We calculated the distance to the site's neighbours and maximum gap near the Fermi level of 7 point defects in crystals that contain nitrogen with PBEsol in Quantum ESPRESSO, and the results are listed below.

| crystal | crystal structure | defect | mean distance to neighbours (Å) | max. gap near the Fermi level (eV) |
|---|---|---|---|---|
| SiN2 | Pa-3 | Al-doped, cell of 24 atoms | 1.969 | 4.89 |
| Si3N4 | P6_3/m | 3.12% O | 1.802 | 3.98 |
| BN | zinc blende | C-doped, cell of 54 atoms | 1.575 | 3.96 |
| Al5GaN6 | R3 | 16.7% C | 1.972 | 2.70 |
| AlGa2N3 | I-4m2 | Ge-doped, cell of 30 atoms | 2.282 | 0.97 |
| Y3Sc2InN6 | P2/m | Sr-doped, cell of 24 atoms | 2.519 | 0.69 |
| YScAlN3 | P3m1 | Pb-doped, cell of 24 atoms | 2.283 | 0.49 |

If you sort the crystals by maximum gap near the Fermi level, the distance to the site's neighbours generally falls as you go, if not at every single step. Not every crystal fits, though. Al-doped SiN2 has a larger maximum gap near the Fermi level than C-doped BN (4.89 eV against 3.96 eV), yet a larger distance to the site's neighbours (1.969 Å against 1.575 Å).

The mean maximum gap near the Fermi level is 1.39 eV among the 3 crystals that contain aluminium, compared with 3.38 eV among the rest. The maximum gap near the Fermi level ranges from 0.49 eV for Pb-doped YScAlN3 up to 4.89 eV for Al-doped SiN2.